Calculated mean nearest-neighbour distance and elastic constant C12 of crystals of space group P4mm

We ran PET-MAD-S 1.6 calculations in UPET 0.3.1 for 15 crystals of space group P4mm. The table gives the resulting mean nearest-neighbour distance and elastic constant C12 for each of them.

```json
[
  {"crystal": "AlAg2Ir2As", "mean nearest-neighbour distance (Å)": 2.490, "C12 (GPa)": 111.8},
  {"crystal": "BaSn2AsP", "mean nearest-neighbour distance (Å)": 2.830, "C12 (GPa)": 34.1},
  {"crystal": "Ca4SnBi", "mean nearest-neighbour distance (Å)": 3.202, "C12 (GPa)": 8.5},
  {"crystal": "Ag4SbAs", "mean nearest-neighbour distance (Å)": 2.764, "C12 (GPa)": 62.1},
  {"crystal": "PtRhMo2", "mean nearest-neighbour distance (Å)": 2.693, "C12 (GPa)": 112.1},
  {"crystal": "NaSr2SiCl", "mean nearest-neighbour distance (Å)": 2.963, "C12 (GPa)": 5.2},
  {"crystal": "NbCuPtRu", "mean nearest-neighbour distance (Å)": 2.636, "C12 (GPa)": 258.4},
  {"crystal": "Ti3Al11W2", "mean nearest-neighbour distance (Å)": 2.717, "C12 (GPa)": 129.6},
  {"crystal": "Rb2Na2PBr", "mean nearest-neighbour distance (Å)": 3.076, "C12 (GPa)": 0.0},
  {"crystal": "Ta2Mo2Si7Ge", "mean nearest-neighbour distance (Å)": 2.602, "C12 (GPa)": 116.4},
  {"crystal": "TiNbPtRu", "mean nearest-neighbour distance (Å)": 2.668, "C12 (GPa)": 136.4},
  {"crystal": "AgAu3PtIr", "mean nearest-neighbour distance (Å)": 2.781, "C12 (GPa)": 98.2},
  {"crystal": "V3ZnCu3Pd", "mean nearest-neighbour distance (Å)": 2.585, "C12 (GPa)": 136.2},
  {"crystal": "SrHfCu2Sb4", "mean nearest-neighbour distance (Å)": 2.856, "C12 (GPa)": 52.0},
  {"crystal": "Zr2Ge2PCl", "mean nearest-neighbour distance (Å)": 2.702, "C12 (GPa)": 76.9}
]
```

Sorting the table by mean nearest-neighbour distance shows that the elastic constant C12 mostly goes the other way, so a larger mean nearest-neighbour distance tends to go with a lower elastic constant C12. Compare TiNbPtRu with AlAg2Ir2As: the mean nearest-neighbour distance is larger for TiNbPtRu (2.668 Å against 2.490 Å), while the elastic constant C12 is higher (136.4 GPa against 111.8 GPa). NbCuPtRu does not follow the tendency either. Its mean nearest-neighbour distance of 2.636 Å is larger than the 2.585 Å of V3ZnCu3Pd, while its elastic constant C12 of 258.4 GPa is higher than that of V3ZnCu3Pd, which is 136.2 GPa.